Crystals that contain lithium compared by elastic constant C13 and shear modulus

Values for elastic constant C13 and shear modulus of 14 crystals that contain lithium come from PBEsol calculations run in the unnamed plane-wave code.

```
crystal             C13 (GPa)  shear modulus (GPa)
Li2WSiO6 (P4/m)         83.64                  138
Li2NbBiO6 (R-3)         93.00                   78
Li2TaNbO6 (R3)          75.59                   77
LiBiO3 (R-3c)           79.19                   65
Li4TaNbVBiO12 (R3)      66.94                   63
SrLiP (P-62m)           28.51                   32
LiSbSe2 (R-3m)          25.01                   26
Na2LiCuS2 (P-6m2)       19.29                   26
LiInS2 (I-42d)          35.30                   16
CaLiGa (P-6m2)          14.49                   14
Li5Zr2 (R-3m)           13.94                   13
LiGaTe2 (I-42d)         25.83                   13
LiCuIBr (P3m1)          17.97                    9
LiYS2 (I-42d)           32.15                    5
```

Li2WSiO6 tops the table in shear modulus with 138 GPa, while LiYS2 sits at the bottom with 5 GPa. A higher elastic constant C13 usually goes with a higher shear modulus. LiYS2 and Na2LiCuS2 go against this: LiYS2 has the higher elastic constant C13 (32.15 GPa vs 19.29 GPa), yet its shear modulus is lower (5 GPa vs 26 GPa). SrLiP and LiInS2 go against the trend too. The elastic constant C13 is higher for LiInS2 (35.30 GPa against 28.51 GPa), but the shear modulus of LiInS2 is lower (16 GPa against 32 GPa). The shear modulus averages 84 GPa over the 5 crystals that contain oxygen and 17 GPa over the rest.